# The work function and density of states near the Fermi level of films that contain nitrogen

The 7 films that contain nitrogen in the table below are compared by their work function and density of states near the Fermi level. Every entry is a calculated value, obtained with vdW-DF as implemented in SIESTA 5.4.2. The atomic positions and cell shapes come from a prior relaxation at the PBE level.

| crystal | crystal structure | film | work function (eV) | DOS within 0.2 eV of the Fermi level (states/eV per atom) |
|---|---|---|---|---|
| TaWN2(100) | Imm2 | 4.4 Å | 3.889 | 0.837 |
| NbN(11-20) | WC type | 5.9 Å | 3.691 | 0.658 |
| TaMoN2(10-10) | P-3m1 | 7.5 Å | 4.184 | 0.453 |
| ZrN(001) | rock salt | 9.2 Å | 1.996 | 0.428 |
| Ti2CN(11-20) | R-3m | 7.6 Å | 3.416 | 0.348 |
| ZrHfCN(11-20) | R3m | 8.2 Å | 2.912 | 0.276 |
| Al5As2N3(100) | I-4m2 | 5.3 Å | 4.091 | 0.102 |

The spread in work function is bounded by ZrN(001), at 1.996 eV, and TaMoN2(10-10), at 4.184 eV. The density of states near the Fermi level does not appear to follow the work function in any recognisable way here.